# Results for crystals that contain molybdenum: elastic constant C33 and elastic constant C13

For 14 crystals that contain molybdenum, the table shows elastic constant C33 and elastic constant C13. These are results of EAM calculations run in LAMMPS.

```
crystal             C33 (GPa)  C13 (GPa)
WMo2 (I4/mmm)             493     204.31
W3Mo (P4/mmm)             491     192.67
TaW2Mo (P4/mmm)           409     188.33
TiTaW2Mo4 (P4/mmm)        385     185.15
Ta4WMo5 (P4/mmm)          345     177.27
Pt5Mo (P-62m)             328     175.85
Ta2Mo5 (I4/mmm)           383     174.68
TaMo2 (CdI2 type)         394     173.65
TiTaW2Mo4 (R-3m)          401     170.07
Ta3Mo (P4/mmm)            274     167.24
TiFe2Mo (P4/mmm)          222     130.71
Ta2Co9Mo (R3m)            316     125.50
CoNiCuMo (I-4m2)          179     120.95
Ag4Mo (I4/m)              125      91.27
```

At the top of the range in elastic constant C33 stands WMo2, with 493 GPa. At the bottom stands Ag4Mo, with 125 GPa. A higher elastic constant C33 tends to go with a higher elastic constant C13, though not in every case.

Not every pair follows the tendency. TiTaW2Mo4 (R-3m) has a higher elastic constant C33 than Ta4WMo5 (401 GPa and 345 GPa), but its elastic constant C13 is lower (170.07 GPa and 177.27 GPa). Among the crystals, the 6 that contain tungsten average 421 GPa in elastic constant C33. The others average 278 GPa.